## Table of volume per atom and formation energy for crystals that contain silicon

The following table gives volume per atom and formation energy for 12 crystals that contain silicon, as calculated by VASP 6.6.1 at the SCAN level. Mean atomic masses are obtained from the formulas and are independent of the calculations.

| crystal | structure | mean atomic mass (u) | volume per atom (Å³) | formation energy (eV/atom) |
|---|---|---|---|---|
| Si6GeSn5 | Cm | 70 | 27.82 | 0.254 |
| ZrTaSi | P4/nmm | 100 | 17.96 | -0.742 |
| ZrTaMoSi6 | P2 | 60 | 14.61 | -0.421 |
| RuSi2 | P4/mmm | 52 | 14.10 | -0.461 |
| W2Mo2Si5Ge3 | Pm | 76 | 13.88 | -0.238 |
| TiWSi4 | Amm2 | 57 | 13.79 | -0.145 |
| RuSi | P2_13 | 65 | 12.76 | -0.680 |
| Mg3SiSn2N6 | P31m | 35 | 12.73 | -0.660 |
| Zr2Si3C5 | P3m1 | 33 | 12.68 | -0.153 |
| Si4GeC3 | P-43m | 28 | 12.60 | 0.168 |
| SnSiO4 | Cmmm | 35 | 9.83 | -2.309 |
| Si2GeN4 | spinel | 26 | 8.74 | -0.862 |

Volume per atom: maximum 27.82 Å³ for Si6GeSn5, minimum 8.74 Å³ for Si2GeN4. The data show a general tendency for mean atomic mass to increase as volume per atom increases. The tendency does not hold for RuSi2 compared with RuSi. Although RuSi2 has the larger volume per atom (14.10 Å³, against 12.76 Å³ for RuSi), its mean atomic mass of 52 u is lower than the 65 u of RuSi. Volume per atom is almost equal for RuSi (12.76 Å³) and Si4GeC3 (12.60 Å³), whereas mean atomic mass is 65 u and 28 u respectively.